## Lattice parameter a and density for a set of crystals of space group Fd-3m

Using tblite 0.8.0 with GFN1-xTB, the lattice parameter a and density were calculated for 7 crystals of space group Fd-3m, and the table below gives the values. As for the mean atomic mass, it follows from the formula rather than from the calculations.

\begin{tabular}{lrrr}
\hline
crystal & a (Å) & mean atomic mass (u) & density (g/cm³) \\
\hline
Ag2BrCl & 11.4401 & 83 & 5.88 \\
ZrS2 & 10.5766 & 52 & 3.49 \\
Ge2C & 9.0068 & 52 & 5.72 \\
Ti2C & 8.4807 & 36 & 4.69 \\
TiVC2 & 8.3465 & 31 & 5.61 \\
Si3N4 & 7.9629 & 20 & 3.69 \\
Ir & 7.3195 & 192 & 19.53 \\
\hline
\end{tabular}

With 11.4401 Å, Ag2BrCl shows the largest lattice parameter a of the set, whereas Ir, at 7.3195 Å, shows the smallest lattice parameter a. No clear relation between mean atomic mass and lattice parameter a appears in this table.